### Results for crystals that contain molybdenum: density, Fermi velocity and volume per atom

Each of the 7 crystals that contain molybdenum below was calculated with r2SCAN in VASP 6.6.1, and the table gives the resulting density, Fermi velocity and volume per atom.

| crystal | structure | density (g/cm³) | mean Fermi velocity (×10⁵ m/s) | volume per atom (Å³) |
|---|---|---|---|---|
| WMo | Cmmm | 14.7 | 8.07 | 15.8 |
| CuRuWMo | Pmm2 | 13.0 | 4.17 | 14.2 |
| Al2WMo | C2/m | 9.1 | 6.83 | 15.2 |
| Mo3Si | Fm-3m | 8.9 | 4.85 | 14.7 |
| ZrMoN2 | P-3m1 | 8.0 | 3.66 | 11.1 |
| ZrMoCN | P3m1 | 7.6 | 2.98 | 11.7 |
| Al2Mo | P6/mmm | 5.5 | 4.04 | 15.0 |

The largest volume per atom in the set belongs to WMo at 15.8 Å³, the smallest to ZrMoN2 at 11.1 Å³. As a tendency, the crystals with the larger volumes per atom are also those with the higher Fermi velocities, with some exceptions. This does not hold for ZrMoCN against ZrMoN2. With 11.7 Å³ its volume per atom is larger than the 11.1 Å³ of ZrMoN2, but its Fermi velocity is lower: 2.98 ×10⁵ m/s compared with 3.66 ×10⁵ m/s. Split by whether they contain tungsten, the crystals give mean volumes per atom of 15.1 Å³ (the 3 that do) and 13.1 Å³ (the rest).